The table below lists the maximum atomic spin moment and gap between filled and empty levels of 9 point defects in crystals that contain gallium, all calculated with mBJ in VASP. The crystal structures had been relaxed beforehand with PBE.

| crystal | crystal structure | defect | max. spin moment of an atom (μB) | gap between filled and empty levels (eV) |
|---|---|---|---|---|
| Al3Ga2InN6 | Cm | Ga vacancy (site 1 of 2), cell of 35 atoms | 0.5 | 0.60 |
| ZnAlGaO4 | R3m | 25% N | 0.6 | 0.93 |
| Al3GaO6 | R3 | Ga vacancy, cell of 39 atoms | 0.7 | 1.41 |
| Ga5InAs5P | Cm | P-on-Ga antisite (site 2 of 5), cell of 36 atoms | 0.0 | 0.17 |
| GaN | wurtzite | Si-doped, cell of 36 atoms | 0.2 | 0.00 |
| YScGaN3 | P3m1 | Ge-doped, cell of 24 atoms | 0.3 | 0.13 |
| AlGaO3 | R3 | Pb-doped, cell of 40 atoms | 0.3 | 0.66 |
| GaAlN2 | P3m1 | Ga interstitial, cell of 37 atoms | 0.2 | 0.00 |
| Sc2GaInN4 | Cmmm | Ga vacancy, cell of 31 atoms | 0.3 | 0.00 |

If we separate out the 3 crystals that contain oxygen, their mean gap between filled and empty levels comes to 1.00 eV, while the rest average 0.15 eV. On the whole, the gap between filled and empty levels is larger in crystals whose maximum atomic spin moment is larger, although not in every case. A counterexample is provided by the Ga vacancy in Sc2GaInN4 and the P-on-Ga antisite in Ga5InAs5P. With a maximum atomic spin moment of 0.3 μB, the Ga vacancy in Sc2GaInN4 lies above the P-on-Ga antisite in Ga5InAs5P at 0.0 μB, but its gap between filled and empty levels, at 0.00 eV, is smaller than the 0.17 eV found for the P-on-Ga antisite in Ga5InAs5P.